Point defects in crystals that contain aluminium compared by defect formation energy and density of states near the Fermi level

Below are 10 point defects in crystals that contain aluminium with their defect formation energy and density of states near the Fermi level, all computed at the r2SCAN level using the unnamed plane-wave code.

| crystal | crystal structure | defect | defect formation energy (eV) | DOS within 0.4 eV of the Fermi level (states/eV per atom) |
|---|---|---|---|---|
| AlCd2AgTe4 | Pmm2 | Al interstitial, cell of 33 atoms | 1.91 | 0.1 |
| AlRu | CsCl type | Ru-on-Al antisite, cell of 32 atoms | 1.19 | 0.8 |
| AlGa5Ru6 | Pmmm | Ga vacancy (site 2 of 3), cell of 23 atoms | 3.38 | 0.9 |
| La2MgZn3Al4 | P-4m2 | Mg-on-La antisite, cell of 30 atoms | 2.99 | 0.3 |
| Sc3AlCu2 | P4/mmm | Al-on-Sc antisite (8-fold site), cell of 24 atoms | 0.16 | 0.6 |
| TiAl2 | Cmmm | Al vacancy (site 1 of 3), cell of 35 atoms | 1.38 | 0.5 |
| Ti3Al2Mo | P-3m1 | Mo-on-Al antisite, cell of 54 atoms | 0.48 | 0.5 |
| Al6Co3NiRu2 | Pmmm | Ni-on-Ru antisite, cell of 24 atoms | 0.16 | 0.4 |
| Al13Os4 | C2/m | Al vacancy (site 4 of 7), cell of 33 atoms | 0.95 | 0.3 |
| ThAl4C4 | I4/m | C vacancy, cell of 26 atoms | 1.80 | 0.1 |

In this table, defect formation energy and density of states near the Fermi level show no clear relation.

Energies of the defects, all neutral, refer to exchange of atoms with the pure elements.